In this example, GPAW 26.7.0 and GLLB-SC were used to calculate the band gaps for 15 crystals of space group Cm, and the results are collected in the table below. The structures used here were relaxed beforehand with a different method, PBEsol. Strictly speaking, the mean atomic mass is not a result of these calculations but a value that follows from the formula.

```
crystal,mean atomic mass (u),band gap (eV)
Al3GaSb3As,74,1.051
AlGa5P6,47,2.606
GeB12C2,15,3.596
Sn4Pb2TeSe2S3,106,0.257
Cd3TeSe2,104,0.988
Ge2SnSe3,83,0.425
YAl2Ga2InP6,49,2.238
GaAlP2,40,2.706
Si5Ge6Sn,58,0.645
ZrWMoO8,45,5.051
Ga5AsP4,55,2.360
Ga5SbAs4,77,0.469
ZrTiO4,34,5.492
ZnCd3Te4,114,1.529
Al2In2As3P,67,1.789
```

Looking down the column, ZrTiO4 has the largest band gap in the table (5.492 eV), while Sn4Pb2TeSe2S3 has the smallest (0.257 eV). Next, compare mean atomic mass and band gap. In this table, a higher mean atomic mass usually goes along with a smaller band gap. Not every pair follows it. Compare ZnCd3Te4 and Ga5SbAs4: the mean atomic mass of ZnCd3Te4 is 114 u, that of Ga5SbAs4 is 77 u, but for the band gap we find 1.529 eV for ZnCd3Te4 and 0.469 eV for Ga5SbAs4, so the band gap of ZnCd3Te4 is larger. The 3 crystals that contain tin have a mean band gap of 0.442 eV. For the others, the mean is 2.490 eV.